### Crystals of space group P-4, calculated lattice parameter c, shear modulus and transverse speed of sound

Calculations with MACE-MPA-0 in MACE gave the lattice parameter c, shear modulus and transverse speed of sound shown here. The set covers 6 crystals of space group P-4.

| crystal | c (Å) | shear modulus (GPa) | transverse speed of sound (km/s) |
|---|---|---|---|
| Al3Ga3In2N8 | 9.2129 | 92.90 | 4.16 |
| AlGa3In4N8 | 9.5014 | 63.25 | 3.20 |
| Ga3In5N8 | 9.6470 | 58.84 | 3.01 |
| MgCdSi2As2P2 | 10.6274 | 26.75 | 2.70 |
| MgGeAsP | 10.8868 | 21.26 | 2.46 |
| Na6SbPS8 | 7.2464 | 4.77 | 1.39 |

The transverse speed of sound is highest for Al3Ga3In2N8 and lowest for Na6SbPS8. The two values are 4.16 km/s and 1.39 km/s. The shear modulus rises with the transverse speed of sound in every single step of the sorted table. Among the 3 crystals that contain indium, the mean transverse speed of sound is 3.46 km/s. Among the others it is 2.18 km/s.